Crystals of four elements: elastic constant C11, minimum direct gap and effective hole mass

Calculated values of the elastic constant C11, minimum direct gap and effective hole mass for 11 crystals of four elements are collected in the table. The calculations used PBEsol in the unnamed code.

| crystal | C11 (GPa) | minimum direct gap (eV) | hole mass (mₑ) |
|---|---|---|---|
| Mg4TiSiO8 (F-43m) | 276 | 4.7 | 2.2 |
| CaZrAl2O6 (P4/mmm) | 400 | 2.4 | 0.8 |
| Li2TaNbO6 (P4/m) | 248 | 2.4 | 1.7 |
| YGa2InO6 (P-3m1) | 263 | 2.2 | 2.0 |
| TaNbAg2O6 (R3) | 240 | 1.8 | 1.8 |
| YSc2Ga2N5 (R-3m) | 378 | 1.5 | 0.6 |
| Mg2AlAuTe4 (I-42m) | 57 | 1.1 | 0.3 |
| Mg2Cd4SeS5 (P3m1) | 87 | 0.9 | 0.4 |
| CaInAsO (P6_3mc) | 114 | 0.8 | 0.2 |
| CdPb3Te2Se2 (R3m) | 77 | 0.5 | 0.3 |
| Ca6BiSbN2 (Fm-3m) | 130 | 0.3 | 0.1 |

A higher elastic constant C11 mostly goes with a larger minimum direct gap in this table. Ca6BiSbN2 goes against this tendency. Its elastic constant C11 is higher than that of Mg2AlAuTe4 (130 GPa against 57 GPa), yet its minimum direct gap, 0.3 eV, is smaller than the 1.1 eV of Mg2AlAuTe4. A mean elastic constant C11 of 257 GPa is found for the 6 crystals that contain oxygen, and one of 146 GPa for the others. Of all the crystals listed, CaZrAl2O6 has the highest elastic constant C11 (400 GPa) and Mg2AlAuTe4 the lowest (57 GPa).